## Crystals of space group P-43m: elastic constant C44, transverse speed of sound and minimum optical phonon frequency

The table holds calculated elastic constant C44, transverse speed of sound and minimum optical phonon frequency. It covers 11 crystals of space group P-43m. The method is PBEsol, and the program is GPAW.

| crystal | C44 (GPa) | transverse speed of sound (km/s) | min. optical phonon at Γ (cm⁻¹) |
|---|---|---|---|
| Si3Ge5 | 66.2 | 3.6 | 81.1 |
| SiGe7 | 60.1 | 3.2 | 70.2 |
| Al4SbAs3 | 46.5 | 3.1 | 78.7 |
| Ge5Sn3 | 42.0 | 2.5 | 50.3 |
| In4SbP3 | 36.6 | 2.3 | 52.5 |
| K4SnS4 | 8.0 | 1.9 | 47.3 |
| ZnCd3Se4 | 25.8 | 1.8 | 41.1 |
| Mn4Se3S | 18.5 | 1.7 | 58.5 |
| Rb4SnS4 | 6.5 | 1.6 | 34.2 |
| Cd3HgSe4 | 22.3 | 1.6 | 28.2 |
| Cs4SnS4 | 6.1 | 1.3 | 28.1 |

Crystals with a higher elastic constant C44 mostly have a higher transverse speed of sound as well. Compare Cd3HgSe4 with K4SnS4. The elastic constant C44 of Cd3HgSe4, 22.3 GPa, is higher than the 8.0 GPa of K4SnS4. The transverse speed of sound of Cd3HgSe4, 1.6 km/s, is lower than the 1.9 km/s of K4SnS4. This goes against the tendency.

In K4SnS4 1.9 km/s, Rb4SnS4 1.6 km/s, Cs4SnS4 1.3 km/s, one element goes down its group of the periodic table. The transverse speed of sound decreases steadily along the series. The 3 crystals that contain germanium have a mean transverse speed of sound of 3.1 km/s. The others have a mean of 1.9 km/s. The transverse speed of sound ranges from 1.3 km/s for Cs4SnS4 to 3.6 km/s for Si3Ge5.